The effective hole mass and minimum direct gap of 11 crystals that contain rubidium were obtained from LDA calculations performed with CP2K and are collected in the table. The column for the mean atomic mass is given by the formula and does not depend on the calculations.

| crystal | structure | hole mass (mₑ) | mean atomic mass (u) | minimum direct gap (eV) |
|---|---|---|---|---|
| RbTe | Pbam | 0.5 | 107 | 0.92 |
| RbCaBr3 | cubic perovskite | 1.2 | 73 | 4.22 |
| Rb2GaInSe4 | I-42m | 0.5 | 84 | 1.86 |
| RbKIBr | R3m | 1.1 | 83 | 3.74 |
| RbSnAs | P6_3mc | 0.2 | 93 | 0.44 |
| RbPbBr3 | cubic perovskite | 0.1 | 106 | 1.33 |
| RbKSn2O3 | R-3m | 0.1 | 59 | 0.82 |
| RbBiS2 | R-3m | 0.7 | 90 | 1.55 |
| RbKAl2Br8 | Cmmm | 2.5 | 68 | 2.28 |
| Rb2CdCl2F2 | P4/mmm | 1.0 | 56 | 3.82 |
| RbKAl2Cl8 | Cmmm | 3.1 | 39 | 3.66 |

Where the effective hole mass is larger, the minimum direct gap is mostly larger too. A departure from this tendency is seen for RbKAl2Br8 and Rb2CdCl2F2. Although the effective hole mass of RbKAl2Br8 (2.5 mₑ) is larger than that of Rb2CdCl2F2 (1.0 mₑ), its minimum direct gap is smaller, at 2.28 eV against 3.82 eV.

An exception is likewise recorded for RbKAl2Cl8 relative to RbCaBr3. The larger effective hole mass belongs to RbKAl2Cl8, at 3.1 mₑ against 1.2 mₑ, yet a minimum direct gap of 3.66 eV is obtained for RbKAl2Cl8, which is smaller than the 4.22 eV of RbCaBr3. The minimum direct gap ranges from 0.44 eV for RbSnAs to 4.22 eV for RbCaBr3.